Calculated density of states near the Fermi level and maximum atomic spin moment of point defects in crystals that contain platinum

This table holds 14 point defects in crystals that contain platinum. The density of states near the Fermi level and maximum atomic spin moment shown for each were calculated with PBEsol in VASP.

```
crystal    crystal structure                                                       defect  DOS within 0.4 eV of the Fermi level (states/eV per atom)  max. spin moment of an atom (μB)
NiPt3             Cu3Au type                                 Ni vacancy, cell of 31 atoms                                                      1.441                               0.7
Fe5Co4Pt              P4/mmm                                                       25% Ni                                                      0.920                               2.8
ThPt2Si2                Immm              10% Fe, −1.2% biaxial strain in the (100) plane                                                      0.541                               1.6
Pt                       fcc                     far pair of Ni dopants, cell of 16 atoms                                                      1.517                               0.8
Sc2MnPt9              P4/mmm                             O interstitial, cell of 25 atoms                                                      0.675                               3.7
MnPt8                 I4/mmm                             C interstitial, cell of 28 atoms                                                      1.048                               3.6
Ni3Pt                   Cmmm                                                     8.33% Cu                                                      1.458                               0.7
MnPt                  P4/mmm                                   Co-doped, cell of 32 atoms                                                      0.658                               3.5
MnFeNi5Pt             P4/mmm                                                       10% Li                                                      0.845                               3.3
Fe2Ni3Pt3               Pmm2            Pt-on-Fe antisite (site 2 of 2), cell of 32 atoms                                                      0.969                               3.0
Co3Ni3Pt2               Pmmm                                                     8.33% Pd                                                      1.242                               1.8
Fe2NiPt               P4/mmm                                                       25% Co                                                      0.874                               2.7
Ni2Pt                  P-3m1                                                     5.56% Al                                                      1.353                               0.7
FeNi6Pt               P4/mmm  Pt-on-Ni antisite (next to 4 Fe and 8 Ni), cell of 32 atoms                                                      1.200                               2.8
```

A higher density of states near the Fermi level tends to come with a smaller maximum atomic spin moment here, although the pattern is not strict. Not every pair fits. The maximum atomic spin moment of the C interstitial in MnPt8 is larger than that of ThPt2Si2 with 10% Fe (3.6 μB against 1.6 μB), although the density of states near the Fermi level of the C interstitial in MnPt8 is higher (1.048 states/eV per atom against 0.541 states/eV per atom). If I take only the 4 crystals that contain manganese, the mean maximum atomic spin moment is 3.5 μB. Without them it is 1.8 μB.